Calculated mean nearest-neighbour distance and band gap of films with (110) faces that contain lead

Values of mean nearest-neighbour distance and band gap were computed with r2SCAN in VASP for 7 films with (110) faces that contain lead. They are listed below.

| crystal | crystal structure | film | mean nearest-neighbour distance (Å) | band gap (eV) |
|---|---|---|---|---|
| PbTe(110) | rock salt | 13.7 Å | 3.081 | 1.101 |
| LiPb(110) | – | 10 Å, Pb at the surface | 2.975 | 0.000 |
| MgPb2Te2Se(110) | I4mm | 6.3 Å | 2.829 | 1.000 |
| PbS(110) | rock salt | 8.3 Å | 2.736 | 1.625 |
| Pb2SeS(110) | P4/mmm | 6.0 Å | 2.716 | 1.897 |
| Pd3Sn10Pb2(110) | – | 8 Å, Pb at the surface | 2.701 | 0.000 |
| PbO2(110) | rutile | 10.6 Å | 2.134 | 0.218 |

A clear trend of the mean nearest-neighbour distance with the band gap is not found for these crystals.